## Log entry: lattice thermal conductivities at 300 K of crystals of space group P3m1

Table of lattice thermal conductivities at 300 K for 11 crystals of space group P3m1. The calculations were done in UPET with PET-MAD-S 1.6. Mean atomic mass is worked out from the formula, not computed in the runs. These results don't settle whether each crystal can be made. Some of them exist only on paper.

| crystal | mean atomic mass (u) | lattice thermal conductivity at 300 K (W/(m K)) |
|---|---|---|
| MgHgSe2 | 95.71 | 2 |
| ScGaInN3 | 45.25 | 6 |
| Ga2InSb2P | 88.13 | 8 |
| MgZn3Te2Se2 | 79.20 | 9 |
| GaInSbAs | 95.31 | 10 |
| MgZnSe2 | 61.91 | 15 |
| Zn8SO7 | 41.69 | 20 |
| Al2GaInP4 | 45.30 | 37 |
| AlGa2InP4 | 50.64 | 39 |
| MgGeN2 | 31.24 | 55 |
| SiC | 20.05 | 411 |

The lattice thermal conductivity at 300 K of SiC is highest in the table at 411 W/(m K), while that of MgHgSe2 is lowest at 2 W/(m K). Mean atomic mass and lattice thermal conductivity at 300 K tend to move in opposite directions here: where the mean atomic mass is higher, the lattice thermal conductivity at 300 K is mostly lower. Compare GaInSbAs with ScGaInN3: mean atomic mass is 95.31 u and 45.25 u, lattice thermal conductivity at 300 K is 10 W/(m K) and 6 W/(m K). So GaInSbAs has the higher mean atomic mass but the higher lattice thermal conductivity at 300 K.